This table reports calculated mean nearest-neighbour distance and density for 18 crystals of two elements. The calculations used vdW-DF-C09 in SIESTA 5.4.2. The column for mean atomic mass is derived from the formula and does not depend on the calculations.

```
crystal  structure  mean nearest-neighbour distance (Å)  mean atomic mass (u)  density (g/cm³)
AgAu        P4/mmm                                2.874                 152.4            14.84
AlPt         P2_13                                2.611                 111.0            12.56
Ti5Ir3      P4/mmm                                2.673                 102.0            11.35
CdAg        P4/mmm                                2.876                 110.1            10.09
AuI       P4_2/ncm                                2.703                 161.9             8.83
NiSb2         Pnnm                                2.532                 100.7             7.95
BiSe        P2_1/c                                2.799                 144.0             7.92
SnPb            Cm                                2.908                 163.0             6.96
Ba4Bi3       I-43d                                3.519                 168.0             6.79
InTe        I4/mcm                                3.034                 121.2             6.38
In2O         Pn-3m                                2.212                  81.9             6.12
AlNi     CsCl type                                2.491                  42.8             5.98
Ga2Se3       P-3m1                                2.567                  75.3             5.64
SiSn3          R3m                                2.680                  96.1             5.05
SiGe     NiAs type                                2.636                  50.4             4.56
TiAl3       I4/mmm                                2.712                  32.2             3.38
CaSi2     I4_1/amd                                2.565                  32.1             2.62
BP        P6_3/mmc                                1.878                  20.9             2.19
```

A larger mean nearest-neighbour distance generally goes with a higher mean atomic mass in this set. Comparing TiAl3 with NiSb2 gives a counterexample. The mean nearest-neighbour distance of TiAl3 (2.712 Å) exceeds that of NiSb2 (2.532 Å), while the mean atomic mass of TiAl3 (32.2 u) is lower than that of NiSb2 (100.7 u). Another exception is found in CdAg relative to AuI: the mean nearest-neighbour distance is larger for CdAg (2.876 Å versus 2.703 Å), whereas the mean atomic mass is lower for CdAg (110.1 u versus 161.9 u). The smallest mean nearest-neighbour distance in the table is that of BP (1.878 Å), and the largest mean nearest-neighbour distance is that of Ba4Bi3 (3.519 Å).